I've put the change in volume per atom and distance to the site's neighbours of 9 bismuth-doped crystals into the table below. The figures come from r2SCAN+D3(BJ)-ATM calculations run in the unnamed code.

```
crystal     crystal structure                      defect  change in volume (%)  mean distance to neighbours (Å)
ScVO4                  I4_1/a  Bi-doped, cell of 24 atoms                  4.04                           1.9967
SiGe5N8                    Pm  Bi-doped, cell of 28 atoms                  4.19                           2.1268
Sr3Ti2O7               I4/mmm  Bi-doped, cell of 48 atoms                  3.38                           2.1441
GaS                      R-3m  Bi-doped, cell of 52 atoms                  1.81                           2.6304
ZrTiS4                  P-3m1  Bi-doped, cell of 24 atoms                  4.00                           2.6638
PtTeS                   P-3m1  Bi-doped, cell of 24 atoms                  0.73                           2.7663
AlCd2AgTe4               Pmm2  Bi-doped, cell of 32 atoms                  0.04                           2.7671
ZrHf2Se6                 C2/m  Bi-doped, cell of 54 atoms                  0.77                           3.0244
Ca3SnO                  Pm-3m  Bi-doped, cell of 40 atoms                  0.03                           3.4331
```

The change in volume per atom ranges from 0.03 % for Bi-doped Ca3SnO up to 4.19 % for Bi-doped SiGe5N8. The table suggests that the distance to the site's neighbours tends to be smaller in crystals whose change in volume per atom is larger, at least as a rule. Bi-doped SiGe5N8 has a larger change in volume per atom than Bi-doped ScVO4 (4.19 % against 4.04 %), but its distance to the site's neighbours, 2.1268 Å, is larger than that of Bi-doped ScVO4, 1.9967 Å. Bi-doped ScVO4 and Bi-doped ZrTiS4 have almost the same change in volume per atom (4.04 % and 4.00 %), but their distance to the site's neighbours differs clearly (1.9967 Å against 2.6638 Å).